Calculated lattice parameter a and density of crystals of space group R3 that contain hydrogen

The table gives the lattice parameter a and density of 6 crystals of space group R3 that contain hydrogen, all of which I computed at the PET-MAD-S 1.6 level using UPET 0.3.1.

| crystal | a (Å) | density (g/cm³) |
|---|---|---|
| V2AgHO6 | 4.80 | 4.750 |
| NaV2HO6 | 4.79 | 3.423 |
| LiV2HO6 | 4.75 | 3.617 |
| Sr2Al3Ge3PbH3 | 7.31 | 4.815 |
| SrAl3Ge3Pb2H3 | 7.24 | 5.589 |
| V2CuHO6 | 4.74 | 4.731 |

I observe a tendency for the lattice parameter a to increase along with the density, with some exceptions. An exception: V2CuHO6 has a higher density than NaV2HO6 (4.731 g/cm³ against 3.423 g/cm³), yet its lattice parameter a of 4.74 Å is smaller than the 4.79 Å of NaV2HO6. The lattice parameter a ranges from 4.74 Å for V2CuHO6 to 7.31 Å for Sr2Al3Ge3PbH3. These calculations do not show whether all of these crystals can be made, and some of them exist only on paper.